Calculated densities of states near the Fermi level of crystals that contain titanium

We calculated the densities of states near the Fermi level of 7 crystals that contain titanium with r2SCAN as implemented in VASP 6.6.1, and the values are collected in the table. Structural relaxation had been carried out beforehand with r2SCAN+rVV10, and those structures were used without change. Unlike the other columns, the mean atomic mass was derived from the chemical formula rather than from the calculations.

| crystal | structure | DOS within 0.2 eV of the Fermi level (states/eV per atom) | mean atomic mass (u) |
|---|---|---|---|
| Ti2Te2C | I4/mmm | 0.72 | 72.6 |
| TiSnTe4 | P3m1 | 0.41 | 112.8 |
| Ti2Se2C | I4/mmm | 0.38 | 53.1 |
| Ti2CS2 | I4/mmm | 0.23 | 34.4 |
| TiMoTe4 | P-6m2 | 0.23 | 109.0 |
| TiSiC2 | P-6m2 | 0.09 | 25.0 |
| Ti2CO2 | I4/mmm | 0.08 | 27.9 |

The density of states near the Fermi level ranged from 0.08 states/eV per atom for Ti2CO2 to 0.72 states/eV per atom for Ti2Te2C. The density of states near the Fermi level tended to be higher where the mean atomic mass was higher, with some exceptions. For TiMoTe4 and Ti2Se2C, the relation was reversed: TiMoTe4 had the higher mean atomic mass (109.0 u, compared with 53.1 u), yet its density of states near the Fermi level (0.23 states/eV per atom) was lower than that of Ti2Se2C (0.38 states/eV per atom). Grouping the crystals showed that the 3 that contain tellurium had an average density of states near the Fermi level of 0.45 states/eV per atom, while the remaining ones had an average of 0.20 states/eV per atom.